Density of states near the Fermi level and volume per atom of crystals of two elements

For 14 crystals of two elements, we calculated the density of states near the Fermi level and volume per atom with r2SCAN+D3(BJ)-ATM+SOC, using the unnamed plane-wave code, and collect the results here.

| crystal | structure | DOS within 0.2 eV of the Fermi level (states/eV per atom) | volume per atom (Å³) |
|---|---|---|---|
| Pt2Si | I4/mmm | 0.256 | 15.3 |
| Au5Sn | R32 | 0.261 | 18.0 |
| CuAu3 | Cmmm | 0.288 | 16.0 |
| AgAu3 | Cmmm | 0.288 | 17.1 |
| NbGe2 | I4/mmm | 0.289 | 16.1 |
| AgAu5 | R32 | 0.300 | 17.2 |
| Au5Pd | R32 | 0.304 | 16.8 |
| InS | rock salt | 0.463 | 22.1 |
| InTe | rock salt | 0.467 | 29.8 |
| InSe | rock salt | 0.476 | 24.8 |
| WC | rock salt | 0.512 | 10.3 |
| Nb2Pd | P4/nmm | 0.781 | 16.8 |
| V2Pd | P4/nmm | 0.854 | 13.7 |
| Ti2Pd | P4/nmm | 1.190 | 16.1 |

No clear link between density of states near the Fermi level and volume per atom appears in these data. The highest density of states near the Fermi level in the table belongs to Ti2Pd (1.190 states/eV per atom), the lowest to Pt2Si (0.256 states/eV per atom). Down the group, the density of states near the Fermi level does not change in one direction: InS 0.463 states/eV per atom, InSe 0.476 states/eV per atom, InTe 0.467 states/eV per atom.